Table of outward shift of the neighbours, defect formation energy and maximum shift of a host atom, point defects in crystals that contain bismuth

Listed: outward shift of the neighbours, defect formation energy and maximum shift of a host atom of 14 point defects in crystals that contain bismuth. All values were calculated with PET-OMat-S in UPET.

| crystal | crystal structure | defect | mean outward shift of neighbours (Å) | defect formation energy (eV) | max. shift of a host atom (Å) |
|---|---|---|---|---|---|
| IrBiO4 | C2/c | Bi vacancy, cell of 35 atoms | 0.0 | 4.362 | 0.227 |
| BiSbTe2S | – | Sb vacancy, sheet, cell of 19 atoms | 0.3 | 1.372 | 0.833 |
| NbIr2BiS8 | – | S vacancy (site 5 of 8), sheet, cell of 35 atoms | 0.0 | 0.127 | 0.380 |
| Mn6SnBi | P-6m2 | Mn vacancy (12-fold site), cell of 23 atoms | 0.0 | 0.980 | 0.122 |
| Na6TlBi | R-3m | Tl vacancy, cell of 31 atoms | 0.0 | 0.484 | 0.183 |
| Au2Bi | cubic Laves | Bi vacancy, cell of 23 atoms | 0.0 | 0.768 | 0.058 |
| Sc2Ni2BiSb | R3m | Ni-on-Sc antisite (10-fold site), cell of 24 atoms | 0.0 | 3.046 | 0.118 |
| SrBi2Te4 | – | Te vacancy (3-fold site), sheet, cell of 27 atoms | -0.1 | 1.784 | 0.432 |
| Lu2AgIrBi2 | R3m | Lu-on-Ag antisite, cell of 24 atoms | 0.1 | 2.207 | 0.260 |
| Pt4Bi7Sb | R3 | Sb-on-Pt antisite (next to 6 Bi), cell of 24 atoms | 0.2 | 1.288 | 0.227 |
| AgBiS2 | R-3m | Bi-on-Ag antisite, cell of 28 atoms | 0.0 | 0.737 | 0.091 |
| HfPdBi | I4mm | Hf-on-Bi antisite, cell of 27 atoms | -0.1 | -0.587 | 0.234 |
| Ca6BiPCl6 | P4/mmm | P-on-Cl antisite (site 3 of 3), cell of 28 atoms | 0.0 | 4.527 | 0.056 |
| La4BiSb | I4mm | Sb vacancy, cell of 29 atoms | 0.0 | 4.098 | 0.092 |

Sorting by the defect formation energy gives no clear ordering of the maximum shift of a host atom. The maximum shift of a host atom of the Sb vacancy in BiSbTe2S, 0.833 Å, is the largest maximum shift of a host atom in the table. At the other end stands the P-on-Cl antisite in Ca6BiPCl6 with 0.056 Å. Averaged over the 3 crystals that contain sulfur, the maximum shift of a host atom is 0.435 Å. Over the remaining crystals it is 0.183 Å.